### Table of mean nearest-neighbour distance and band gap for crystals of space group I-4m2

The following data cover 13 crystals of space group I-4m2. For each, the table gives the mean nearest-neighbour distance and band gap, calculated with optB88-vdW in CP2K 2026.2.

```
crystal     mean nearest-neighbour distance (Å)  band gap (eV)
GeBi2Te4                                 3.0977            0.0
GeSb2Se4                                 2.8699            0.0
TlAuSe2                                  2.7565            0.0
Cd5TeSe4                                 2.7148            0.3
LiIn2BiSe2                               2.6759            0.0
Ga2In3As5                                2.6046            0.0
LiIn2BiS2                                2.5786            0.0
KNbCl6                                   2.5092            1.9
Al2GaP3                                  2.3802            1.8
Si5C                                     2.1790            0.0
AlGa4N5                                  1.9529            1.8
Ti2CO2                                   1.8844            1.0
ZrHfSi2O8                                1.7160            4.6
```

Broadly, the mean nearest-neighbour distance moves against the band gap: a larger band gap mostly goes with a smaller mean nearest-neighbour distance. Cd5TeSe4 and Si5C show an exception. The band gap is larger for Cd5TeSe4 (0.3 eV, against 0.0 eV for Si5C), yet the mean nearest-neighbour distance of Cd5TeSe4 is larger: 2.7148 Å against 2.1790 Å. The largest mean nearest-neighbour distance in the table belongs to GeBi2Te4 (3.0977 Å). The smallest mean nearest-neighbour distance belongs to ZrHfSi2O8 (1.7160 Å).

Not all crystals in this list are known to be makeable, and calculations like these cannot settle that. Some exist only on paper.